I ran PBEsol calculations in VASP 6.6.1 for 10 crystals that contain caesium. The table gives their volume per atom, formation energy and band gap.

| crystal | structure | volume per atom (Å³) | formation energy (eV/atom) | band gap (eV) |
|---|---|---|---|---|
| CsRbBa2Cl6 | P4/mmm | 42.0 | −2.2325 | 4.50 |
| Cs4NiPdBi4 | C2/m | 38.6 | −0.3227 | 0.15 |
| Cs2SnPbBr2Cl4 | I4/mmm | 36.1 | −1.4670 | 0.85 |
| Cs4VGaAs4 | I222 | 34.8 | −0.4587 | 0.00 |
| Cs6ZnCoCl10 | I-42m | 33.1 | −1.6987 | 0.99 |
| Cs2CdCl4 | I4/mmm | 32.8 | −1.6898 | 3.14 |
| Cs2AuCl4 | I4/mmm | 31.8 | −1.3169 | 0.00 |
| Cs2GaAuCl6 | Fm-3m | 26.0 | −1.2905 | 0.00 |
| CsCoCl3 | R-3m | 24.7 | −1.1962 | 0.00 |
| CsYSn2O6 | I-42m | 13.5 | −2.0455 | 0.96 |

Band gap and formation energy mostly move in opposite directions. Where the band gap is larger, the formation energy is usually lower. Cs4NiPdBi4 is one case that doesn't fit. Its band gap of 0.15 eV is larger than the 0.00 eV of Cs2AuCl4. Its formation energy of −0.3227 eV/atom is higher than the −1.3169 eV/atom of Cs2AuCl4. With PBEsol, calculated band gaps usually come out smaller than measured ones.